Crystals of space group Pnnm: density, band gap and lattice parameter c

Using GPAW with r2SCAN, density, band gap and lattice parameter c were computed for 18 crystals of space group Pnnm, and these values make up the table below.

| crystal | density (g/cm³) | band gap (eV) | c (Å) |
|---|---|---|---|
| InS | 4.957 | 1.778 | 3.9571 |
| PtO2 | 11.753 | 0.799 | 3.1460 |
| FeS2 | 4.907 | 1.299 | 3.3830 |
| MgGe2B2 | 4.080 | 0.000 | 3.5167 |
| FeSe2 | 7.173 | 0.774 | 3.5866 |
| NiSb2 | 7.942 | 0.000 | 3.8618 |
| CaCl2 | 2.201 | 6.035 | 4.1522 |
| MgB2C2 | 2.523 | 1.590 | 2.7660 |
| PtGe2 | 10.639 | 0.000 | 2.9715 |
| CrB4 | 4.333 | 0.000 | 2.8465 |
| MgSi2B2 | 2.455 | 0.000 | 3.4031 |
| OsAs2 | 11.073 | 0.803 | 3.0383 |
| NiAs2 | 7.095 | 0.000 | 3.5629 |
| FeP2 | 5.154 | 0.661 | 2.7245 |
| RuAs2 | 8.229 | 0.560 | 3.0030 |
| W2C | 16.910 | 0.000 | 3.0210 |
| FeAs2 | 7.559 | 0.503 | 2.8783 |
| RuP2 | 6.172 | 0.610 | 2.9001 |

For this set, knowing density tells us little about band gap.